### Calculated Poisson's ratio, Debye temperature and longitudinal speed of sound for crystals that contain rhodium

The table below lists the Poisson's ratio, Debye temperature and longitudinal speed of sound of 14 crystals that contain rhodium, all calculated with PET-OMat-S in UPET.

| crystal | structure | Poisson's ratio | elastic Debye temperature (K) | longitudinal speed of sound (km/s) |
|---|---|---|---|---|
| Nb3AlRhMo3 | Pmm2 | 0.3035 | 419.21 | 6.0 |
| Co7Rh | Fmmm | 0.2740 | 448.30 | 5.5 |
| Al4NiRhRu2 | R-3m | 0.2550 | 536.51 | 6.7 |
| Cu5RhMo2 | Amm2 | 0.3837 | 304.75 | 4.9 |
| Al3NiCuRh | Amm2 | 0.3168 | 442.11 | 6.0 |
| MnRhS4 | P2_1/c | 0.1869 | 641.21 | 7.6 |
| Rh4PbAs | R-3m | 0.4157 | 204.23 | 4.2 |
| Al6CoRh5 | Cmmm | 0.2895 | 482.98 | 6.3 |
| Al2CoRh | C2/m | 0.3180 | 430.14 | 5.9 |
| Rh4SiAs | R-3m | 0.3493 | 353.50 | 5.4 |
| CoRhMo6 | Pm-3 | 0.3418 | 395.91 | 5.9 |
| CoNiRhRu | Pc | 0.2934 | 450.41 | 5.8 |
| NiRhRu2 | P3m1 | 0.2965 | 451.68 | 6.0 |
| LaYGa4Rh6 | P6/mmm | 0.2807 | 365.62 | 5.2 |

Poisson's ratio runs from 0.1869 for MnRhS4 up to 0.4157 for Rh4PbAs. On the whole, crystals with a higher Poisson's ratio have a lower Debye temperature. The tendency is not without exceptions. It does not hold for Al3NiCuRh against LaYGa4Rh6: Poisson's ratio 0.3168 against 0.2807, but Debye temperature 442.11 K against 365.62 K, so the Debye temperature of Al3NiCuRh is higher. These results do not establish that each crystal can be made. Some have only ever been proposed on paper.